**Calculated elastic constant C44 and volume per atom of crystals of four elements**

We calculated the elastic constant C44 and volume per atom of 8 crystals of four elements with PET-OMAD-S, using UPET, and collect the results in the table below.

```
crystal            C44 (GPa)  volume per atom (Å³)
Zr2Hf2Ti3N7 (R3m)     186.44                  10.6
TaNbWC3 (P3m1)        185.61                  10.7
YSc2In2N5 (R3m)        83.91                  12.3
TiAlWMo (F-43m)        73.59                  15.3
Zn3BeSeS3 (P3m1)       30.93                  18.7
SrLi2GeS4 (I-42m)      20.41                  20.4
AlGa3SbP3 (R3m)        34.62                  22.1
Pb4TeSe2S (P3m1)        9.43                  36.0
```

The elastic constant C44 and the volume per atom are inversely correlated: where the elastic constant C44 is higher, the volume per atom is usually smaller. For AlGa3SbP3 and Zn3BeSeS3 the trend is reversed: AlGa3SbP3 has the higher elastic constant C44 of the two (34.62 GPa against 30.93 GPa), while its volume per atom is larger (22.1 Å³ against 18.7 Å³). The highest elastic constant C44 in the table belongs to Zr2Hf2Ti3N7 (186.44 GPa) and the lowest elastic constant C44 to Pb4TeSe2S (9.43 GPa). Calculations of this kind do not show whether all of these crystals can be made, and some of them exist only on paper.